### Results: Debye temperature, elastic constant C33 and bulk modulus of crystals that contain molybdenum

All 12 crystals that contain molybdenum in the table were calculated in the unnamed plane-wave code with r2SCAN, and the Debye temperature, elastic constant C33 and bulk modulus given are the resulting values.

```
crystal            elastic Debye temperature (K)  C33 (GPa)  bulk modulus (GPa)
W2MoC3 (P-6m2)                            688.65     955.53              389.82
TiMoN2 (P6_3/mmc)                         835.31     788.87              324.79
Ti2MoCN2 (I4/mmm)                         827.42     601.94              308.76
MoB (I4_1/amd)                            764.38     583.95              325.03
WMoC (I-4m2)                              541.06     522.14              314.28
TaW2Mo (P4/mmm)                           361.18     483.80              278.74
W5Mo4 (P-3m1)                             409.96     482.22              298.86
Nb5WMo4 (P4/mmm)                          362.27     393.48              228.46
Mo2SbAs (P-6m2)                           415.89     355.11              171.55
TiAl2Mo3C2 (P3m1)                         617.89     329.20              189.96
TiMo2 (CdI2 type)                         385.21     259.19              207.93
MoPb2 (P6_222)                            219.55     213.32               99.17
```

Crystals with a higher bulk modulus mostly show a higher elastic constant C33 as well, with some exceptions. This does not hold for TiMo2 and Mo2SbAs. The bulk modulus of TiMo2 is higher (207.93 GPa against 171.55 GPa), but its elastic constant C33 of 259.19 GPa is lower than the 355.11 GPa of Mo2SbAs. The elastic constant C33 is highest for W2MoC3 and lowest for MoPb2, at 955.53 GPa and 213.32 GPa respectively.